A comparison of maximum atomic spin moment and band gap across crystals of two elements

For this report I calculated the maximum atomic spin moment and band gap of 6 crystals of two elements, using PBE+D3(BJ) in GPAW 26.7.0, and the results are gathered in the table below. The mean atomic mass in the table is not a calculated result, as it follows directly from the chemical formula.

| crystal | max. spin moment of an atom (μB) | band gap (eV) | mean atomic mass (u) |
|---|---|---|---|
| TiN (I4/mmm) | 0.12 | 0.00 | 31 |
| VSe2 (P6_3/mmc) | 0.81 | 0.00 | 70 |
| NiBr2 (R-3m) | 1.40 | 0.63 | 73 |
| FeSe2 (CdI2 type) | 1.42 | 0.00 | 71 |
| MnO2 (Pnnm) | 2.71 | 0.22 | 29 |
| CrI3 (P3_112) | 2.80 | 1.07 | 108 |

Broadly speaking, the maximum atomic spin moment and the band gap rise together, though there are some exceptions. One exception concerns FeSe2 and NiBr2. The maximum atomic spin moment is larger for FeSe2 (1.42 μB) than for NiBr2 (1.40 μB), while the band gap of FeSe2, at 0.00 eV, is smaller than that of NiBr2, at 0.63 eV. NiBr2 (maximum atomic spin moment 1.40 μB) and FeSe2 (maximum atomic spin moment 1.42 μB) are nearly identical in maximum atomic spin moment but not in band gap, which is 0.63 eV and 0.00 eV respectively.